We have now calculated the work function and mean nearest-neighbour distance for 7 films with (110) faces, using PBE in VASP, and the results are collected in the table.

| crystal | crystal structure | film | work function (eV) | mean nearest-neighbour distance (Å) |
|---|---|---|---|---|
| Pt(110) | fcc | 4.2 Å | 5.33 | 2.667 |
| AlCuRu(110) | – | 8 Å, Ru at the surface | 4.82 | 2.438 |
| WB(110) | I4_1/amd | 6.7 Å | 4.62 | 2.017 |
| TiAlCo2(110) | – | 8 Å, Ti at the surface | 4.62 | 2.450 |
| NbNiSi(110) | half-Heusler | 10.0 Å | 4.53 | 2.399 |
| NiCu2(110) | C2/m | 7.4 Å | 4.51 | 2.446 |
| TiAl(110) | P4/mmm | 12.0 Å | 4.06 | 2.796 |

As far as this table goes, the work function and the mean nearest-neighbour distance look unrelated. Of the crystals in the table, Pt(110) has the largest work function, at 5.33 eV, and TiAl(110) the smallest, at 4.06 eV.